### Films with (100) faces: computed density of states near the Fermi level, work function and surface energy

The table below gives the density of states near the Fermi level, work function and surface energy of 9 films with (100) faces, all calculated with PBE in Quantum ESPRESSO.

| crystal | crystal structure | film | DOS within 0.2 eV of the Fermi level (states/eV per atom) | work function (eV) | surface energy (J/m²) |
|---|---|---|---|---|---|
| VWC(100) | Pmn2_1 | 7.4 Å | 0.78 | 4.240 | 3.5 |
| ZrHf5N6(100) | C2/m | 14.5 Å | 0.38 | 3.564 | 2.7 |
| TaNi3(100) | Pmmn | 10.6 Å | 0.60 | 4.830 | 2.2 |
| TiCu(100) | Pnma | 10.4 Å | 1.39 | 3.460 | 1.7 |
| Ir2B3(100) | C2/m | 15.7 Å | 0.27 | 5.299 | 1.3 |
| LaRhSi3(100) | I4mm | 8.6 Å | 0.46 | 3.957 | 1.1 |
| InNi2Sb(100) | Pmn2_1 | 7.6 Å | 0.49 | 4.377 | 1.0 |
| SrZnPdSi2(100) | I-4m2 | 8.5 Å | 0.41 | 3.790 | 1.0 |
| MgZr2TiBi2(100) | Immm | 4.2 Å | 1.22 | 3.561 | 0.9 |

In this table the work function and the surface energy show no clear relation. ZrHf5N6(100) and MgZr2TiBi2(100) have nearly the same work function (3.564 eV and 3.561 eV) but clearly different surface energies (2.7 J/m² and 0.9 J/m²).